## Crystals that contain gallium: calculated electronic permittivity and minimum direct gap

Here I report calculated electronic permittivity and minimum direct gap for 6 crystals that contain gallium. All values come from PBE calculations carried out in Quantum ESPRESSO. For the crystal structures, I relied on a prior relaxation performed with PBEsol.

| crystal | structure | electronic relative permittivity | minimum direct gap (eV) |
|---|---|---|---|
| GaCuO2 | P6_3/mmc | 5.92 | 1.74 |
| GaP | zinc blende | 10.39 | 1.89 |
| GaAlN2 | Pmn2_1 | 5.08 | 2.95 |
| GaAlN2 | P-4m2 | 5.14 | 2.87 |
| GaN | NiAs type | 8.71 | 1.74 |
| ScGaN2 | P3m1 | 6.50 | 2.34 |

In general, the electronic permittivity is lower where the minimum direct gap is larger, although the trend is not strict. An exception: GaP has a larger minimum direct gap than GaCuO2 (1.89 eV against 1.74 eV), yet its electronic permittivity of 10.39 is higher than the 5.92 of GaCuO2.